Listed below are the density, mean nearest-neighbour distance and formation energy of 17 crystals that contain sulfur. The numbers come from calculations with PBEsol as the method and VASP as the code.

| crystal | structure | density (g/cm³) | mean nearest-neighbour distance (Å) | formation energy (eV/atom) |
|---|---|---|---|---|
| Pb6SeS5 | P-3m1 | 7.856 | 2.960 | −0.55 |
| MnHgS2 | R3m | 5.736 | 2.415 | −0.28 |
| LiInAg6S4 | I222 | 5.498 | 2.410 | −0.20 |
| Ge2SeS | P4/nmm | 5.242 | 2.671 | −0.25 |
| CdAg2SnS4 | I-42m | 5.018 | 2.461 | −0.35 |
| Zn4TeSeS2 | P3m1 | 4.995 | 2.386 | −0.62 |
| CrFeNi4S8 | F-43m | 4.932 | 2.153 | −0.47 |
| MgNi4S6 | R-3 | 4.798 | 2.299 | −0.50 |
| Sn3PbS8 | Cmmm | 4.733 | 2.531 | −0.15 |
| Cd4SnS6 | Cc | 4.731 | 2.470 | −0.50 |
| Sn4S7O | R3m | 4.502 | 2.427 | −0.55 |
| Na2TaNbS6 | R3 | 4.061 | 2.402 | −0.92 |
| NaNbS3 | Amm2 | 3.190 | 2.418 | −0.87 |
| ZnSiS3 | Cc | 3.099 | 2.138 | −0.67 |
| LiPS2 | P-3m1 | 2.646 | 2.487 | −0.51 |
| CsK5S6 | Amm2 | 2.321 | 2.655 | −0.95 |
| Ca2MgS3 | Cc | 2.025 | 2.534 | −1.71 |

Crystals with a higher formation energy tend to have a higher density as well. The formation energy of Sn3PbS8 is higher than that of Pb6SeS5, −0.15 eV/atom compared with −0.55 eV/atom, and still its density is lower: 4.733 g/cm³ for Sn3PbS8, 7.856 g/cm³ for Pb6SeS5. Of all crystals in the table, Sn3PbS8 has the highest formation energy, at −0.15 eV/atom, and Ca2MgS3 the lowest, at −1.71 eV/atom.